Calculated band gap, formation energy and lattice parameter c of crystals of space group I4_1/a

This table shows the band gap, formation energy and lattice parameter c of 9 crystals of space group I4_1/a. None of the values is measured: all were calculated in SIESTA 5.4.2 with LDA.

```
crystal,band gap (eV),formation energy (eV/atom),c (Å)
MoPbO4,2.27,-2.136,11.744
SrMoO4,3.50,-2.920,11.733
SrWO4,4.25,-3.046,11.653
CaMoO4,3.15,-3.036,11.045
Cu2PtO4,0.00,-0.777,10.169
TiNbO4,0.00,-3.208,10.009
Cu2PdO4,0.00,-0.791,9.921
NiCu2O4,0.00,-0.903,9.844
CdCu2O4,0.23,-0.947,9.319
```

If we compare the band gap with the lattice parameter c, we see a general tendency for a larger band gap to come with a larger lattice parameter c. We should not read too much into this tendency. For CdCu2O4 the band gap is 0.23 eV and for Cu2PtO4 it is 0.00 eV, so CdCu2O4 has the larger band gap. Its lattice parameter c, however, is smaller, at 9.319 Å against 10.169 Å. SrWO4 and MoPbO4 also go against the tendency. SrWO4 has the larger band gap of the two, 4.25 eV compared with 2.27 eV, but its lattice parameter c of 11.653 Å is smaller than the 11.744 Å of MoPbO4.

As a rule, LDA underestimates band gaps compared with measurement.